Calculated values of density and volume per atom for crystals of three elements

Calculations with PET-OMAD-S in UPET 0.3.1 were made for 18 crystals of three elements, and the density and volume per atom obtained from them are listed below. The mean atomic mass was not a result of the calculations. It followed directly from the formula.

```
crystal       structure  density (g/cm³)  mean atomic mass (u)  volume per atom (Å³)
TiAlAu     half-Heusler             8.17                  90.6                 18.41
AlIn3As4             Cc             5.20                  83.9                 26.80
Ga2InAs3         Cmc2_1             5.43                  79.8                 24.42
TaNb5P6            Imm2             7.40                  69.3                 15.55
Si3Ge3Sn2            Pm             4.59                  67.4                 24.38
MgTlCl3        P6_3/mmc             4.49                  67.0                 24.81
TaSiC2              R3m             7.93                  58.3                 12.20
K4TiSe4           P-43m             3.01                  57.8                 31.90
Zn3CdS4            P3m1             4.42                  54.6                 20.52
Ge2SeS3            R-3m             4.55                  53.4                 19.51
Sc2TeO2          I4/mmm             5.32                  49.9                 15.57
SiSnC2             P3m1             5.42                  42.7                 13.08
NbNO             I4_1md             5.23                  41.0                 13.01
LiInO2             R-3m             5.88                  38.4                 10.86
CaNb2O6        P4_2/mnm             4.75                  35.8                 12.49
ScTiN2           P4/mmm             4.96                  30.2                 10.12
ZrSi3C4            P3m1             3.96                  27.9                 11.71
ScBN2              C2/m             3.86                  20.9                  9.01
```

The values of the volume per atom spanned the range between ScBN2, with 9.01 Å³, and K4TiSe4, with 31.90 Å³. Crystals with a larger volume per atom tended to have a higher mean atomic mass as well. An exception was found in K4TiSe4 and TiAlAu. Although the volume per atom was larger for K4TiSe4 (31.90 Å³) than for TiAlAu (18.41 Å³), the mean atomic mass of K4TiSe4 was lower: 57.8 u against 90.6 u. Crystals that contain nitrogen, of which there were 3, had a mean volume per atom of 10.71 Å³, compared with 18.81 Å³ for all others.